# Computed values of surface energy and mean nearest-neighbour distance for films with (010) faces

The table lists the surface energy and mean nearest-neighbour distance of 14 films with (010) faces, all calculated with CHGNet 0.3.0 in the chgnet package.

```
crystal          crystal structure    film  surface energy (J/m²)  mean nearest-neighbour distance (Å)
RuWO5(010)                    Amm2   3.9 Å                    0.4                                1.881
TiNi(010)                   P2_1/m   6.0 Å                    1.3                                2.480
WMo2(010)                     Fmmm   4.4 Å                    2.0                                2.637
Sc4AlInN6(010)                C2/m  14.0 Å                    1.3                                2.128
ZnCd3Se2S2(010)                 Cm   4.2 Å                    0.2                                2.421
HfGe2(010)                    Cmcm  14.7 Å                    0.6                                2.713
CaCd2C3N6(010)                C2/m  10.7 Å                    0.2                                1.511
GaIn3P4(010)                    Cm   8.1 Å                    0.2                                2.441
HfO2(010)                   P2_1/c   5.2 Å                    1.9                                1.983
AlGa2SbAs2(010)               Imm2   6.3 Å                    0.3                                2.485
ZrTiO4(010)                 P2_1/m   5.8 Å                    0.3                                1.875
NbWCN(010)                      Cm   7.3 Å                    1.7                                2.123
Zn3SeS2(010)                  Imm2  11.6 Å                    0.4                                2.340
LaBO3(010)                  P2_1/m   5.1 Å                    0.7                                1.566
```

The surface energy and the mean nearest-neighbour distance appeared unrelated across the table. The calculated mean nearest-neighbour distance was largest for HfGe2(010) (2.713 Å) and smallest for CaCd2C3N6(010) (1.511 Å).